Densities of states near the Fermi level for a set of crystals of four elements: calculated values

Calculations with revPBE in VASP were carried out for 16 crystals of four elements. The table gives the resulting densities of states near the Fermi level. The atomic positions and cell parameters were fixed at the result of a preceding relaxation with PBEsol. The mean atomic mass is obtained from the composition and does not depend on the calculations.

\begin{tabular}{lrrr}
\hline
crystal & structure & DOS within 0.2 eV of the Fermi level (states/eV per atom) & mean atomic mass (u) \\
\hline
ScTiAl2O6 & R3 & 0.472 & 24.28 \\
SrCoCO2 & P4/mmm & 0.648 & 38.11 \\
SrCoNO2 & P4/mmm & 0.719 & 38.51 \\
KYCuO3 & Imm2 & 0.158 & 39.92 \\
Zn3Ge2As2O2 & I4/mmm & 0.069 & 58.14 \\
Zr2NiPtSi4 & Pm & 0.291 & 68.57 \\
Ga2InSb2N & P3m1 & 0.273 & 85.30 \\
Ga2InSb2P & P3m1 & 0.098 & 88.13 \\
Ga2InSb2As & P3m1 & 0.074 & 95.45 \\
Li2AuAsTe4 & P-42m & 0.342 & 99.52 \\
TaWMo2As6 & Cm & 0.449 & 100.62 \\
SrZnGaPt & R3m & 0.446 & 104.45 \\
LaYCu2Sb4 & P4mm & 0.308 & 105.24 \\
MnInNiAu & F-43m & 0.557 & 106.36 \\
Tl2NiSnTe4 & I-42m & 0.796 & 137.07 \\
Tl2NiPbTe4 & I-42m & 0.693 & 148.13 \\
\hline
\end{tabular}

No clear relation between the mean atomic mass and the density of states near the Fermi level can be seen in this table. The sequence Ga2InSb2N 0.273 states/eV per atom, Ga2InSb2P 0.098 states/eV per atom, Ga2InSb2As 0.074 states/eV per atom replaces one element by the next heavier member of its group, and the density of states near the Fermi level decreases at every step.